### The net spin moment per atom and band gap of sheets that contain manganese

The table lists the net spin moment per atom and band gap of 12 sheets that contain manganese. All values were calculated with LDA in GPAW 26.7.0. Before these calculations, all structures had been relaxed with rev-vdW-DF2.

| crystal | form | net moment per atom (μB) | band gap (eV) |
|---|---|---|---|
| MnPS3 | single layer | 0.97 | 0.00 |
| MnPtS4 | 2 layers | 0.49 | 0.00 |
| MnPSe3 | 2 layers | 0.90 | 0.00 |
| MnSeS | single layer | 0.88 | 0.00 |
| MnFeP2S6 | single layer | 0.80 | 0.00 |
| Mn2AsPS6 | single layer | 0.40 | 0.18 |
| TiMnI6 | 2 layers | 0.62 | 0.26 |
| MnGeCl6 | 2 layers | 0.62 | 0.52 |
| MnI2 | single layer | 1.67 | 0.75 |
| MnSnP2S6 | single layer | 0.50 | 0.94 |
| MnZnBr4 | single layer | 0.83 | 1.13 |
| MnCl2 | 2 layers | 1.67 | 1.21 |

In this table, knowing the net spin moment per atom of a crystal tells us little about its band gap.